This entry collects 12 crystals of three elements. For each one, the volume per atom and formation energy were calculated with PBE, and the runs were done in VASP.

```
crystal            volume per atom (Å³)  formation energy (eV/atom)
PbTiO3 (P4/mbm)                   12.50                       -2.30
SrRuO3 (P4/mmm)                   12.49                       -1.77
La3Ni5P (Imma)                    18.10                       -0.52
Sm2Mn5Si8 (P-3m1)                 15.12                       -0.39
TiNb3Ir8 (P-4m2)                  16.17                       -0.27
SmAlFe (Amm2)                     18.86                       -0.23
ErLu2Fe (Pnma)                    23.77                       -0.06
Ga2AuPb2 (Aea2)                   24.72                       -0.05
AgAsSe2 (P4/mmm)                  21.36                       -0.01
Sm2HfMn16 (R3m)                   13.98                        0.06
ZnSnTe2 (P4/mmm)                  26.48                        0.09
Al8InPb3 (P-3m1)                  22.34                        0.24
```

As a rough rule in this set, the higher the formation energy, the larger the volume per atom, with some pairs breaking the pattern. A case that breaks the pattern is Sm2HfMn16. Its formation energy of 0.06 eV/atom is higher than the -0.23 eV/atom of SmAlFe, and yet its volume per atom, at 13.98 Å³, is smaller than the 18.86 Å³ of SmAlFe.